## Crystals of space group I4_1/a that contain oxygen: minimum direct gap and lattice parameter a

The minimum direct gap and lattice parameter a of 8 crystals of space group I4_1/a that contain oxygen were calculated with LDA in VASP 6.6.1 and are listed below.

| crystal | minimum direct gap (eV) | a (Å) |
|---|---|---|
| ZrHfO4 | 4.15 | 5.0136 |
| ZrGeO4 | 3.95 | 4.8589 |
| CaMoO4 | 3.34 | 5.1444 |
| HfTiO4 | 3.33 | 4.8890 |
| NaIO4 | 1.71 | 5.2031 |
| SrAu2O4 | 1.67 | 6.1045 |
| AgTcO4 | 1.22 | 5.1413 |
| CdCu2O4 | 0.35 | 5.5718 |

SrAu2O4 has the largest lattice parameter a in the table, 6.1045 Å, and ZrGeO4 the smallest, 4.8589 Å. Crystals with a larger minimum direct gap mostly have a smaller lattice parameter a. NaIO4 and AgTcO4 go against this. NaIO4 has the larger minimum direct gap (1.71 eV against 1.22 eV), yet its lattice parameter a is larger: 5.2031 Å against 5.1413 Å.